Listed below are 15 crystals that contain selenium with their minimum direct gaps, as obtained from LDA calculations in FLEUR. The geometries are those obtained from an earlier relaxation with r2SCAN+rVV10. The mean atomic mass is not a calculated result but follows directly from the chemical formula.

| crystal | minimum direct gap (eV) | mean atomic mass (u) |
|---|---|---|
| ZnSe (P4/nmm) | 1.5 | 72 |
| Ge2SeS (Pmn2_1) | 1.0 | 64 |
| Ge3PbSe4 (Pm) | 0.8 | 93 |
| GeSe (Pnma) | 0.8 | 76 |
| Ge4TeSe3 (Pm) | 0.7 | 82 |
| PbSe (Cmcm) | 0.7 | 143 |
| Ge2SeS (Amm2) | 0.7 | 64 |
| ScGeBi3Se7 (P3m1) | 0.6 | 108 |
| Ge3SnTeSe3 (Pm) | 0.6 | 88 |
| SnPbSeS (P-6m2) | 0.5 | 109 |
| Sb2TeSe2 (R3m) | 0.4 | 106 |
| Pb2TeSe (Pmn2_1) | 0.4 | 155 |
| Ge2TeSe (P2_1/m) | 0.3 | 88 |
| Bi2Te2Se (R-3m) | 0.2 | 150 |
| GeBi2Sb2Se7 (P3m1) | 0.2 | 107 |

Of the crystals listed, 3 contain bismuth. Their mean minimum direct gap is 0.3 eV, against 0.7 eV for the remaining entries. For most crystals in the table, a higher mean atomic mass is accompanied by a smaller minimum direct gap. An exception to this tendency is PbSe: its mean atomic mass is higher than that of Ge2TeSe (143 u against 88 u), yet its minimum direct gap is larger (0.7 eV against 0.3 eV).

These calculations give no indication of whether every crystal listed can be made. Some of the crystals exist only on paper.